### Calculated lattice parameter a, minimum direct gap and minimum optical phonon frequency of crystals of space group P-3m1 that contain sulfur

The entries in the table are the lattice parameter a, minimum direct gap and minimum optical phonon frequency of 6 crystals of space group P-3m1 that contain sulfur, computed with PBE in CP2K 2026.2. The mean atomic mass in the table is not a result of the calculations but follows directly from the chemical formula.

```json
[
  {"crystal": "LiSbS2", "a (Å)": 3.8735, "minimum direct gap (eV)": 1.2, "mean atomic mass (u)": 48.21, "min. optical phonon at Γ (cm⁻¹)": 64.12},
  {"crystal": "Hf2SN2", "a (Å)": 3.5787, "minimum direct gap (eV)": 2.0, "mean atomic mass (u)": 83.41, "min. optical phonon at Γ (cm⁻¹)": 119.21},
  {"crystal": "Cd2PbSe2S", "a (Å)": 4.1190, "minimum direct gap (eV)": 0.9, "mean atomic mass (u)": 103.67, "min. optical phonon at Γ (cm⁻¹)": 25.77},
  {"crystal": "Hf2As2S", "a (Å)": 3.7522, "minimum direct gap (eV)": 0.9, "mean atomic mass (u)": 107.78, "min. optical phonon at Γ (cm⁻¹)": 40.31},
  {"crystal": "Pb3SeS2", "a (Å)": 4.2959, "minimum direct gap (eV)": 0.5, "mean atomic mass (u)": 127.45, "min. optical phonon at Γ (cm⁻¹)": 31.77},
  {"crystal": "Pb3Se2S", "a (Å)": 4.3517, "minimum direct gap (eV)": 0.3, "mean atomic mass (u)": 135.27, "min. optical phonon at Γ (cm⁻¹)": 39.99}
]
```

The lattice parameter a ranges from 3.5787 Å for Hf2SN2 to 4.3517 Å for Pb3Se2S. On the whole, the minimum direct gap is smaller where the lattice parameter a is larger. An exception is found in LiSbS2 and Hf2As2S, where the crystal with the larger lattice parameter a, LiSbS2 (3.8735 Å against 3.7522 Å), has the larger minimum direct gap, 1.2 eV against 0.9 eV.